Here we give the mean nearest-neighbour distance and work function for 9 films that contain platinum. These are calculated values, obtained with r2SCAN in the unnamed code.

```
crystal           crystal structure                    film  mean nearest-neighbour distance (Å)  work function (eV)
SrPtAs(11-20)              P6_3/mmc                  10.7 Å                               2.6653                 3.7
BaPt4Si4(001)                  I4/m                   9.2 Å                               2.4847                 4.0
MgPd2Pt5(100)                I4/mmm                   9.7 Å                               2.7178                 5.2
PtRh(10-10)                    R-3m                   5.5 Å                               2.6195                 5.2
TiNbPtRu(110)                     –  9 Å, Pt at the surface                               2.6217                 4.2
Cu3Pt(111)               Cu3Au type                  10.8 Å                               2.5794                 5.1
PtSi(001)                      Pnma                   8.9 Å                               2.3941                 4.9
Ga3Pt2(0001)                  P-3m1                   5.3 Å                               2.5780                 4.7
Ni2Pd3PtSi3(010)               Amm2                  21.1 Å                               2.3466                 4.7
```

We see no consistent pattern linking mean nearest-neighbour distance to work function among these crystals.